Calculated band gaps for crystals that contain indium

For 9 crystals that contain indium, the band gaps were calculated with PBE0, using VASP 6.6.1, and are collected in the following table. The calculations were done on structures that had previously been relaxed with PBE. The mean atomic mass is not a result of the calculations but follows directly from the formula.

| crystal | structure | mean atomic mass (u) | band gap (eV) |
|---|---|---|---|
| AlInO3 | P6_3/mmc | 38.0 | 4.49 |
| Sc2InN3 | Immm | 41.1 | 2.96 |
| ScInO3 | P6_3/mmc | 41.6 | 4.42 |
| GaInO3 | R32 | 46.5 | 3.73 |
| GaInP2 | P-4m2 | 61.6 | 2.26 |
| AlIn4SbP4 | Cm | 73.2 | 1.40 |
| In5AsP4 | Imm2 | 77.3 | 1.52 |
| Al2In2Sb2AsP | Pm | 79.1 | 1.34 |
| In2AsP | P3m1 | 83.9 | 1.24 |

Where the mean atomic mass is higher, the band gap is mostly smaller. Against this tendency, ScInO3 has a higher mean atomic mass than Sc2InN3 (41.6 u against 41.1 u) and still a larger band gap (4.42 eV against 2.96 eV). The band gap ranges from 1.24 eV for In2AsP to 4.49 eV for AlInO3. The 3 crystals that contain oxygen have a mean band gap of 4.21 eV, and the others one of 1.79 eV.